## Data set: point defects in crystals that contain silver and their gap between filled and empty levels and maximum atomic spin moment

The gap between filled and empty levels and maximum atomic spin moment of 6 point defects in crystals that contain silver are given below. These values come from calculations with LDA in CP2K 2026.2. All crystal structures had been optimized with PBEsol before the calculations.

```
crystal   crystal structure                        defect  gap between filled and empty levels (eV)  max. spin moment of an atom (μB)
CrAgS2                  R3m  Ag vacancy, cell of 27 atoms                                     0.000                               3.0
RbAgO                I4/mmm    Co-doped, cell of 36 atoms                                     0.239                               1.8
TlAgGeF6              F-43m     V-doped, cell of 36 atoms                                     0.000                               1.0
CsAgO                I4/mmm     P-doped, cell of 36 atoms                                     0.421                               0.7
NaAgF2                   Pm                       8.33% O                                     0.203                               0.4
AlAgO2             P6_3/mmc    Cd-doped, cell of 32 atoms                                     0.000                               0.1
```

Of the crystals in the table, 3 contain oxygen. Their average gap between filled and empty levels is 0.220 eV. For the remaining crystals the average is 0.068 eV. Plotting the maximum atomic spin moment against the gap between filled and empty levels would give a scattered picture. In this table the two show no clear connection.